This entry gives maximum atomic spin moments for 8 crystals that contain oxygen. The values come from r2SCAN calculations in VASP. Geometries were not relaxed here. They were taken from a relaxation with PBE+U. The mean atomic mass is given for reference. It follows directly from the formula.

```
crystal	mean atomic mass (u)	max. spin moment of an atom (μB)
Mg6MnCuO8 (P4/mmm)	24.5	4.26
Mn3B2O6 (Pnnm)	25.7	4.57
Mg3Cr4O6F6 (I-43m)	25.8	2.94
MnSnB2O6 (R-3)	29.1	4.60
Y2MnBe2O7 (P-42_1m)	30.2	2.76
TiFeO3 (R-3)	30.3	3.68
NbCoO2F2 (C2/c)	37.0	2.19
NaCoBiO4 (P4_322)	50.7	2.70
```

There is a tendency here. Crystals with a higher mean atomic mass usually have a smaller maximum atomic spin moment. MnSnB2O6 goes against this: its mean atomic mass is higher than that of Mg6MnCuO8 (29.1 u against 24.5 u), yet its maximum atomic spin moment is larger (4.60 μB against 4.26 μB).

The maximum atomic spin moment of MnSnB2O6 is 4.60 μB, the largest here. The maximum atomic spin moment of NbCoO2F2 is 2.19 μB, the smallest here. For Mn3B2O6 and Mg3Cr4O6F6, the mean atomic mass is close (25.7 u, 25.8 u). The maximum atomic spin moment is 4.57 μB for Mn3B2O6 and 2.94 μB for Mg3Cr4O6F6. The 4 crystals that contain manganese have a mean maximum atomic spin moment of 4.05 μB. The others have a mean maximum atomic spin moment of 2.88 μB.